## Results for point defects in crystals that contain carbon: defect formation energy, maximum shift of a host atom and outward shift of the neighbours

Using SevenNet at the SevenNet-0 level, we obtain the defect formation energy, maximum shift of a host atom and outward shift of the neighbours of 7 point defects in crystals that contain carbon, listed in the table.

| crystal | crystal structure | defect | defect formation energy (eV) | max. shift of a host atom (Å) | mean outward shift of neighbours (Å) |
|---|---|---|---|---|---|
| Si10SnC | Cm | Si vacancy (site 7 of 10), cell of 23 atoms | 1.503 | 1.8 | -0.5 |
| Si2SnC3 | P3m1 | C-on-Si antisite (site 2 of 2), cell of 54 atoms | 4.799 | 0.3 | -0.3 |
| Hf3CN2 | I4/mmm | N-on-C antisite, cell of 30 atoms | -1.468 | 0.0 | 0.0 |
| VGaC2 | R3m | Ga vacancy, cell of 27 atoms | 4.078 | 0.2 | 0.0 |
| TaNbC2 | Pmm2 | Nb vacancy, cell of 31 atoms | 3.329 | 0.2 | 0.1 |
| TiSiC2 | P3m1 | Ti-on-Si antisite (site 1 of 2), cell of 32 atoms | 0.348 | 0.1 | 0.1 |
| NbC | rock salt | C vacancy, cell of 31 atoms | -1.056 | 0.1 | 0.1 |

The table shows a tendency for the maximum shift of a host atom to increase with the defect formation energy. A case that does not fit is the comparison of the Ga vacancy in VGaC2 (defect formation energy 4.078 eV, maximum shift of a host atom 0.2 Å) with the Si vacancy in Si10SnC (defect formation energy 1.503 eV, maximum shift of a host atom 1.8 Å), where the higher defect formation energy is accompanied by a smaller maximum shift of a host atom. The C-on-Si antisite in Si2SnC3 has the highest defect formation energy in the table (4.799 eV), and the N-on-C antisite in Hf3CN2 has the lowest defect formation energy (-1.468 eV).